### Calculated mean nearest-neighbour distance, elastic constant C33, elastic constant C12 and elastic constant C11 of crystals that contain tin

Each of the 17 crystals that contain tin in the table was calculated with PET-MAD-S 1.6+D3(BJ) in UPET, and the rows give the resulting mean nearest-neighbour distance, elastic constant C33, elastic constant C12 and elastic constant C11.

```
crystal     structure  mean nearest-neighbour distance (Å)  C33 (GPa)  C12 (GPa)  C11 (GPa)
SnPbSbP           R3m                                 2.64         26         21      54.42
SiSnSe3S         P3m1                                 2.55         33         50     122.45
GeSnSeS3         P3m1                                 2.52         33         51     119.30
TiSn3Se4S4       P3m1                                 2.59         37         38     119.13
ZrSn3Se8        P-3m1                                 2.70         37         36     102.51
ZrSn4Se2S8       P3m1                                 2.59         38         40     126.56
HfSnSe3S         P3m1                                 2.64         40         31     117.75
TiSn2Se2S4       P3m1                                 2.55         41         38     126.30
ZrSn3Se4S4       P3m1                                 2.63         43         36     117.31
CsRbSnF6         P3m1                                 2.20         45         22      51.23
MgSn2Br6        P-31m                                 2.76         45         25      44.94
TiSnO3           P4mm                                 1.94         45         79     174.37
Sn3N4            P31c                                 2.03        186         90     184.52
Si2Ge2SnC        P3m1                                 2.18        196         53     170.40
Si3Sn3N8          P-6                                 1.81        361        105     209.99
HfSnO4        P-42_1m                                 2.06        440        184     277.46
SnSiO4        P-42_1m                                 1.82        593        183     318.69
```

Of all crystals in the table, MgSn2Br6 has the largest mean nearest-neighbour distance, at 2.76 Å, and Si3Sn3N8 the smallest, at 1.81 Å. As a rule, where the elastic constant C11 is higher, the mean nearest-neighbour distance is smaller. The tendency does not hold for TiSn3Se4S4 compared with CsRbSnF6. With 119.13 GPa its elastic constant C11 is higher than the 51.23 GPa of CsRbSnF6, while its mean nearest-neighbour distance of 2.59 Å is larger than 2.20 Å.